The table lists the lattice parameter c, effective electron mass and mean nearest-neighbour distance of 7 crystals of the CdI2 type. All values were calculated with rev-vdW-DF2 in Quantum ESPRESSO 7.5.

```
crystal  c (Å)  electron mass (mₑ)  mean nearest-neighbour distance (Å)
GeI2      6.90                0.28                                3.018
PdO2      4.17                0.72                                2.034
ZrS2      5.83                0.60                                2.566
HfS2      5.84                0.56                                2.542
HfSe2     6.19                0.42                                2.672
SiS2      5.84                0.37                                2.321
SnS2      5.87                0.39                                2.597
```

The table shows a trend. Where the effective electron mass is larger, the lattice parameter c is mostly smaller. The trend does not hold for HfSe2 and SiS2. Effective electron mass: 0.42 mₑ for HfSe2, 0.37 mₑ for SiS2. Lattice parameter c: 6.19 Å for HfSe2, 5.84 Å for SiS2. So HfSe2 has the larger effective electron mass, but its lattice parameter c is larger.